### Crystals that contain magnesium compared by formation energy, product of resistivity and mean free path and c-axis Drude plasma energy

For 6 crystals that contain magnesium, the formation energy, product of resistivity and mean free path and c-axis Drude plasma energy were calculated with PBEsol in the unnamed code, and the results are collected below.

```
crystal	structure	formation energy (eV/atom)	resistivity × mean free path (×10⁻¹⁶ Ω m²)	c-axis Drude plasma energy (eV)
MgZn2Cu	P4/mmm	-0.0658	9.860	7.5
Mg2Ni3N	R-3m	0.1179	12.430	5.3
SrMg2AlIn	I4mm	-0.2183	14.552	4.8
BaMg4	I4/mmm	0.0155	12.607	4.6
SrMg2Si2	P-3m1	-0.0670	12.592	3.9
NaMgGe	P4/nmm	-0.1201	18.789	1.9
```

The formation energy ranges from −0.2183 eV/atom for SrMg2AlIn up to 0.1179 eV/atom for Mg2Ni3N. Crystals with a larger product of resistivity and mean free path tend to have a lower formation energy. One exception is Mg2Ni3N, which has a larger product of resistivity and mean free path than MgZn2Cu (12.430 ×10⁻¹⁶ Ω m² against 9.860 ×10⁻¹⁶ Ω m²) but a higher formation energy (0.1179 eV/atom against −0.0658 eV/atom). Mg2Ni3N and SrMg2Si2 have nearly the same product of resistivity and mean free path, 12.430 ×10⁻¹⁶ Ω m² and 12.592 ×10⁻¹⁶ Ω m², but clearly different formation energies, 0.1179 eV/atom and −0.0670 eV/atom.